Table: formation energy and volume per atom, crystals that contain antimony

Table of formation energy and volume per atom, calculated with rev-vdW-DF2 in VASP 6.6.1, covering 10 crystals that contain antimony.

\begin{tabular}{lrr}
\hline
crystal & formation energy (eV/atom) & volume per atom (Å³) \\
\hline
Sc2BiSbTe6 (Pm) & -0.69 & 31.466 \\
Sb2Te2Se (P-1) & -0.17 & 30.820 \\
SiSbTe3 (R-3) & -0.10 & 32.143 \\
GeSbTe3 (R-3) & -0.08 & 32.404 \\
HgSbAs (C2/m) & 0.11 & 27.218 \\
SiGeSb2 (R3m) & 0.27 & 32.537 \\
NbSbI (P-6m2) & -0.20 & 25.469 \\
ScBSb2 (Pmma) & 0.24 & 21.799 \\
GeSnSb4S8 (Cm) & -0.36 & 23.930 \\
GeSnSb4Te5S3 (Cm) & -0.20 & 29.379 \\
\hline
\end{tabular}

SiGeSb2 has the largest volume per atom, at 32.537 Å³. ScBSb2 has the smallest, at 21.799 Å³. Between the formation energy and the volume per atom there is no clear connection in this set. Averaged over the 5 crystals that contain tellurium, the volume per atom is 31.242 Å³. The remaining crystals average 26.191 Å³.